**Table of Debye temperature, shear modulus and formation energy for crystals of space group Pmm2**

The following table contains the calculated Debye temperature, shear modulus and formation energy for 12 crystals of space group Pmm2. All values were obtained with MACE-MPA-0+D3(BJ) in MACE.

\begin{tabular}{lrrr}
\hline
crystal & elastic Debye temperature (K) & shear modulus (GPa) & formation energy (eV/atom) \\
\hline
Li2TaNbO6 & 482.6 & 57.6 & -2.7012 \\
SrSn2PbO6 & 440.7 & 77.3 & -2.0521 \\
BaSn2PbO6 & 429.2 & 78.4 & -2.0455 \\
BaZr2PbO6 & 429.1 & 69.8 & -3.0497 \\
BaHf2PbO6 & 412.7 & 84.1 & -3.2041 \\
Zn2Cd2GeSnO8 & 396.8 & 48.5 & -1.5770 \\
Al4As3P & 389.5 & 36.7 & -0.4620 \\
Al2In2As3P & 284.4 & 27.9 & -0.3076 \\
Al2In2Sb3P & 230.4 & 21.9 & -0.1155 \\
SrHgPBr & 180.2 & 15.6 & -0.9579 \\
Al2In2Bi3P & 159.7 & 14.1 & 0.0347 \\
Hg8Te6SeS & 128.7 & 11.8 & -0.1138 \\
\hline
\end{tabular}

On the whole, the shear modulus and the formation energy moved in opposite directions: crystals whose shear modulus was higher mostly had a lower formation energy. Compared with Li2TaNbO6, BaSn2PbO6 had a higher shear modulus (78.4 GPa against 57.6 GPa) but a higher formation energy (-2.0455 eV/atom against -2.7012 eV/atom), contrary to the trend. With 84.1 GPa, BaHf2PbO6 showed the highest shear modulus of all entries. At the other end, the shear modulus of Hg8Te6SeS was 11.8 GPa. Calculations of this kind do not show whether all of these crystals can be made, and some of them exist only on paper.